### Table of minimum direct gap, mean nearest-neighbour distance, layer spacing and effective electron mass for sheets that contain selenium

Calculated here with rev-vdW-DF2 in VASP 6.6.1: minimum direct gap, mean nearest-neighbour distance, layer spacing and effective electron mass of 13 sheets that contain selenium, one row per crystal.

```
crystal,form,minimum direct gap (eV),mean nearest-neighbour distance (Å),layer spacing (Å),electron mass (mₑ)
GeSn2Se3S3,2 layers,0.38,2.569,5.955,0.337
Sn4SeS3,2 layers,0.96,2.661,11.382,0.181
WSe2,2 layers,1.56,2.545,6.554,0.562
Sn2SeS,3 layers,0.98,2.684,5.729,0.168
WMoTeSe3,2 layers,1.20,2.572,6.549,0.534
Sb4Se3S3,2 layers,0.98,2.621,5.789,0.278
ZnSnSeS,3 layers,1.17,2.504,7.907,0.459
GaIn3Se3S,2 layers,1.05,2.561,8.287,0.169
W4Se7S,2 layers,1.36,2.500,6.528,0.639
Sb4Te4SeS,2 layers,0.37,2.913,9.922,0.108
GeSnSeS,3 layers,1.03,2.566,5.468,0.480
HfSeS,3 layers,0.60,2.586,6.047,0.333
B2SeC,2 layers,2.64,1.745,5.932,1.058
```

There is a general tendency for a larger effective electron mass to come with a smaller mean nearest-neighbour distance. An exception is WMoTeSe3 against GaIn3Se3S. Its effective electron mass is larger (0.534 mₑ against 0.169 mₑ), yet its mean nearest-neighbour distance is larger (2.572 Å against 2.561 Å). Averaged over the 10 crystals that contain sulfur, the effective electron mass is 0.315 mₑ. The remaining crystals average 0.718 mₑ. Of all entries, B2SeC comes out with the largest effective electron mass (1.058 mₑ) and Sb4Te4SeS with the smallest effective electron mass (0.108 mₑ).